Calculated electron affinity, ionisation energy, surface energy and minimum direct gap of 9 films with (010) faces are given below. Method: LDA. Program: unnamed code.

| crystal | crystal structure | film | electron affinity (eV) | ionisation energy (eV) | surface energy (J/m²) | minimum direct gap (eV) |
|---|---|---|---|---|---|---|
| ZnHg2Te3(010) | Imm2 | 20.0 Å | 4.7 | 5.01 | 0.271 | 0.34 |
| Zn2CdHg2Te5(010) | Cm | 8.8 Å | 4.1 | 5.21 | 0.317 | 1.12 |
| Mg2CdHg2Te3S2(010) | Cm | 8.7 Å | 4.2 | 5.78 | 0.353 | 1.53 |
| Cd2HgSeS2(010) | Cm | 4.1 Å | 4.2 | 5.84 | 0.372 | 1.61 |
| ZnCd2Te2Se(010) | Imm2 | 8.7 Å | 4.3 | 5.33 | 0.389 | 1.08 |
| LuTaO4(010) | Pc | 5.0 Å | 3.8 | 7.76 | 0.985 | 3.96 |
| ZrTi3O8(010) | Cmmm | 9.8 Å | 5.8 | 7.33 | 1.078 | 1.63 |
| La3LuO6(010) | Cm | 7.7 Å | 1.5 | 4.36 | 1.161 | 2.84 |
| SnSiO4(010) | Cmmm | 15.9 Å | 5.8 | 7.42 | 1.510 | 1.74 |

The table shows a tendency toward a higher surface energy in crystals with a larger minimum direct gap. Compare Mg2CdHg2Te3S2(010) and ZnCd2Te2Se(010): minimum direct gap 1.53 eV against 1.08 eV, surface energy 0.353 J/m² against 0.389 J/m². Here the larger minimum direct gap comes with a surface energy that is lower. Crystals that contain oxygen (4 of them) average 1.183 J/m² in surface energy. The remaining crystals average 0.340 J/m².